We report here the density of states near the Fermi level, formation energy and band gap of 7 crystals that contain sodium. Each value comes from a PBEsol calculation run in VASP.

```
crystal	structure	DOS within 0.2 eV of the Fermi level (states/eV per atom)	formation energy (eV/atom)	band gap (eV)
NaVSe2	R-3m	1.1	-0.84	0.0
NaCuO4	Amm2	0.6	-0.08	0.0
Na3In	I4/mmm	0.5	-0.04	0.0
Na3BiSe4	Cmmm	0.4	-0.60	0.0
NaMnH4	Cmmm	0.2	0.08	0.0
NaInSi	P4/nmm	0.2	0.05	0.0
NaAgB2Te4	I422	0.1	0.11	0.0
```

The formation energy and the density of states near the Fermi level tend to move in opposite directions: a higher formation energy usually comes with a lower density of states near the Fermi level. Against this trend, NaCuO4 has a higher formation energy than Na3BiSe4 (-0.08 eV/atom versus -0.60 eV/atom), and still the density of states near the Fermi level of NaCuO4 is higher: 0.6 states/eV per atom against 0.4 states/eV per atom. Among these crystals, NaAgB2Te4 has the highest formation energy (0.11 eV/atom), while NaVSe2 has the lowest (-0.84 eV/atom).